**Density, mean nearest-neighbour distance and density of states near the Fermi level of crystals of two elements**

The density, mean nearest-neighbour distance and density of states near the Fermi level of 15 crystals of two elements were calculated with rSCAN, using GPAW 26.7.0, and are collected in the table. Unlike the other quantities, the mean atomic mass is obtained from the formula rather than from the calculations.

| crystal | structure | density (g/cm³) | mean atomic mass (u) | mean nearest-neighbour distance (Å) | DOS within 0.2 eV of the Fermi level (states/eV per atom) |
|---|---|---|---|---|---|
| AuPt | R-3m | 19.767 | 196 | 2.839 | 0.53 |
| TaN | rock salt | 15.286 | 97 | 2.196 | 0.40 |
| TiOs | CsCl type | 13.544 | 119 | 2.667 | 0.17 |
| HfNi2 | cubic Laves | 12.161 | 99 | 2.566 | 0.57 |
| CdPd | CsCl type | 10.710 | 109 | 2.804 | 0.38 |
| Zn2Pt | antifluorite | 10.565 | 109 | 2.553 | 0.27 |
| ZrRu | CsCl type | 9.260 | 96 | 2.819 | 0.28 |
| ZrCu | CsCl type | 7.475 | 77 | 2.816 | 1.37 |
| NiO | CsCl type | 7.154 | 37 | 2.241 | 1.01 |
| InSb | rock salt | 6.997 | 118 | 3.039 | 0.60 |
| TiSb | NiAs type | 6.430 | 85 | 2.800 | 0.84 |
| NiO | zinc blende | 5.663 | 37 | 1.923 | 0.74 |
| YAs | rock salt | 5.531 | 82 | 2.908 | 0.08 |
| YC6 | Pm-3m | 4.103 | 23 | 1.530 | 0.28 |
| Be2Ge | antifluorite | 3.892 | 30 | 2.325 | 0.07 |

ZrCu has the highest density of states near the Fermi level in the table (1.37 states/eV per atom), and Be2Ge the lowest density of states near the Fermi level (0.07 states/eV per atom). No clear relation between density and density of states near the Fermi level is apparent in this table. The 3 crystals that contain nickel have a mean density of states near the Fermi level of 0.77 states/eV per atom, the others one of 0.44 states/eV per atom.